## Formation energy and mean nearest-neighbour distance of crystals that contain sodium

We ran LDA calculations in ABINIT for 9 crystals that contain sodium and report their formation energy and mean nearest-neighbour distance in the following table.

```
crystal    structure  formation energy (eV/atom)  mean nearest-neighbour distance (Å)
NaLiTa2O6       Cmmm                     −2.9922                                2.040
Na2AuSn        F-43m                     −0.3069                                2.959
NaBr2F        P4/mmm                     −1.4784                                2.387
NaLi2As      Heusler                     −0.6502                                2.713
NaH        rock salt                     −0.2973                                2.346
NaLi2Sb      Heusler                     −0.6397                                2.879
Na5Mg          P-62m                      0.0519                                3.440
NaTaO3        P4/mbm                     −3.0095                                2.056
NaLi2Bi      Heusler                     −0.5658                                2.944
```

Of all entries, Na5Mg has the highest formation energy (0.0519 eV/atom), while NaTaO3 has the lowest (−3.0095 eV/atom). As a rule, the formation energy tends to be higher where the mean nearest-neighbour distance is larger. An example that does not fit is NaLi2Sb, whose mean nearest-neighbour distance (2.879 Å) is larger than that of NaH (2.346 Å), although its formation energy (−0.6397 eV/atom) is lower than that of NaH (−0.2973 eV/atom). Down one group (NaLi2As −0.6502 eV/atom, NaLi2Sb −0.6397 eV/atom, NaLi2Bi −0.5658 eV/atom), the formation energy increases without exception.